Listed are 12 crystals that contain silicon with their density and mean nearest-neighbour distance, as calculated with PBEsol in Quantum ESPRESSO. The mean atomic mass is not a calculated result but follows from the formula.

| crystal | structure | mean atomic mass (u) | density (g/cm³) | mean nearest-neighbour distance (Å) |
|---|---|---|---|---|
| BaSi | Cmcm | 82.71 | 4.6 | 2.91 |
| SiSn | NiAs type | 73.40 | 5.6 | 2.81 |
| Hf2SiGeTe2 | P-4m2 | 118.82 | 9.4 | 2.77 |
| Ba3SrSi8 | Cmmm | 60.36 | 4.2 | 2.70 |
| Ti2MoSi4Ge2 | C222 | 49.92 | 5.9 | 2.54 |
| NiAgPt2Si4 | Pm | 83.63 | 9.6 | 2.39 |
| ZrBeSi | P6_3/mmc | 42.77 | 5.0 | 2.36 |
| CoNiRu2Si8 | R3m | 45.37 | 5.5 | 2.34 |
| Cr5SiB2 | I4/mcm | 38.71 | 6.5 | 2.11 |
| MoSiC2 | P3m1 | 37.01 | 5.4 | 1.91 |
| SiSn3O8 | Cmmm | 42.68 | 6.4 | 1.91 |
| ZrSi2GeO8 | Imm2 | 29.00 | 5.1 | 1.80 |

The mean nearest-neighbour distance is largest for BaSi, at 2.91 Å, and smallest for ZrSi2GeO8, at 1.80 Å. Where the mean nearest-neighbour distance is larger, the mean atomic mass is mostly higher as well. BaSi departs from this. Its mean nearest-neighbour distance is larger than that of Hf2SiGeTe2 (2.91 Å against 2.77 Å), yet its mean atomic mass is lower (82.71 u against 118.82 u). The mean nearest-neighbour distance of NiAgPt2Si4 (2.39 Å) is close to that of ZrBeSi (2.36 Å), yet their mean atomic mass differs clearly, 83.63 u against 42.77 u.